### Volume per atom and Young's modulus of crystals that contain selenium

Calculations with SOGGA in VASP 6.6.1 give the volume per atom and Young's modulus for the 19 crystals that contain selenium in the table below. The mean atomic mass is fixed by the composition, so it is given here without any calculation.

| crystal | structure | mean atomic mass (u) | volume per atom (Å³) | Young's modulus (GPa) |
|---|---|---|---|---|
| TeSeO6 | R-3 | 37.8 | 10.542 | 259 |
| NiSe | NiAs type | 68.8 | 14.531 | 93 |
| Al4SeC2S | I-4 | 30.4 | 15.697 | 158 |
| Zn2BeSeS2 | I-4m2 | 47.1 | 18.247 | 98 |
| HfSe | NiAs type | 128.7 | 18.416 | 239 |
| MgBe3Se4 | P-43m | 45.9 | 18.950 | 87 |
| ZrSe | NiAs type | 85.1 | 19.073 | 212 |
| Lu4SeS3 | Pm-3m | 109.4 | 19.245 | 116 |
| In4SeC2S | I-4 | 74.3 | 20.867 | 94 |
| MgZn2SeS2 | I-4m2 | 49.7 | 21.169 | 68 |
| Mg3BeSe4 | P-43m | 49.7 | 23.424 | 52 |
| GaAgSe2 | I-42d | 83.9 | 23.987 | 48 |
| Mg2GaAgSe4 | I-42m | 67.8 | 24.967 | 42 |
| NaGa2AgSe4 | I-4 | 73.3 | 25.050 | 29 |
| CaMgGaAgSe4 | I-4 | 69.7 | 26.832 | 23 |
| Hg2SeS | Cm | 128.1 | 26.866 | 39 |
| InAgSe2 | I-42d | 95.2 | 26.980 | 39 |
| HgSe | wurtzite | 139.8 | 28.656 | 38 |
| InAgTeSe | I2_12_12_1 | 107.3 | 29.681 | 38 |

The volume per atom and the Young's modulus tend to move in opposite directions: crystals with a larger volume per atom usually have a lower Young's modulus. ZrSe and NiSe go against the tendency. Although the volume per atom of ZrSe is larger (19.073 Å³ versus 14.531 Å³), its Young's modulus is higher than that of NiSe (212 GPa versus 93 GPa). The Young's modulus ranges from 23 GPa for CaMgGaAgSe4 up to 259 GPa for TeSeO6. Of the crystals in the table, 6 contain silver. Their mean Young's modulus is 36 GPa, while that of the others is 119 GPa.